The table lists the density, density of states near the Fermi level and lattice parameter a of 8 crystals of the WC type, calculated with r2SCAN in GPAW. Unlike the other columns, the mean atomic mass is determined by the formula alone.

| crystal | mean atomic mass (u) | density (g/cm³) | DOS within 0.2 eV of the Fermi level (states/eV per atom) | a (Å) |
|---|---|---|---|---|
| FeCo | 57.4 | 9.5 | 1.669 | 2.4376 |
| PtRu | 148.1 | 16.9 | 1.345 | 2.7626 |
| TiAg | 77.9 | 7.6 | 1.329 | 2.8423 |
| WS | 108.0 | 12.4 | 0.816 | 3.1477 |
| InPd | 110.6 | 10.1 | 0.426 | 3.1753 |
| HfS | 105.3 | 10.2 | 0.063 | 3.3968 |
| HfSe | 128.7 | 11.0 | 0.076 | 3.5188 |
| HfTe | 153.0 | 10.9 | 0.130 | 3.7480 |

Of all entries, the lattice parameter a is largest for HfTe, at 3.7480 Å, and smallest for FeCo, at 2.4376 Å. Crystals with a larger lattice parameter a tend to have a lower density of states near the Fermi level. HfTe and HfS run against this tendency. The lattice parameter a of HfTe is larger (3.7480 Å against 3.3968 Å), yet its density of states near the Fermi level is higher (0.130 states/eV per atom against 0.063 states/eV per atom). Averaged over the 3 crystals that contain hafnium, the lattice parameter a is 3.5545 Å. For the remaining crystals the mean is 2.8731 Å.